Volume per atom and formation energy across crystals that contain strontium

Here are 10 crystals that contain strontium, each with its volume per atom and formation energy. The numbers come from calculations with MACE-MPA-0, run in MACE 0.3.16.

| crystal | structure | volume per atom (Å³) | formation energy (eV/atom) |
|---|---|---|---|
| SrZn2Sb2 | P-3m1 | 27.934 | −0.49 |
| BaSrNi2S6 | P-3m1 | 20.794 | −0.89 |
| Sr2HgOsO6 | Fm-3m | 14.915 | −1.68 |
| Ba3SrTa2In2O12 | I4mm | 14.753 | −2.76 |
| BaSrZrSnO6 | I4/mmm | 14.693 | −2.85 |
| Sr3ZrHf2O9 | Cmmm | 14.392 | −3.46 |
| Sr3Hf2TiO9 | P4/mmm | 13.593 | −3.43 |
| SrLaTaZnO6 | F-43m | 13.164 | −2.89 |
| SrCaTi2O6 | R3 | 12.969 | −3.24 |
| Sr2NbGaO6 | Fm-3m | 12.781 | −2.80 |

- The volume per atom spans a range from 12.781 Å³ for Sr2NbGaO6 to 27.934 Å³ for SrZn2Sb2.
- In most cases, the crystals with the higher formation energy also show the larger volume per atom.
- Sr2NbGaO6 and Sr3ZrHf2O9 break the pattern. The formation energy of Sr2NbGaO6, −2.80 eV/atom, is higher than the −3.46 eV/atom of Sr3ZrHf2O9. Even so, its volume per atom is smaller: 12.781 Å³ against 14.392 Å³.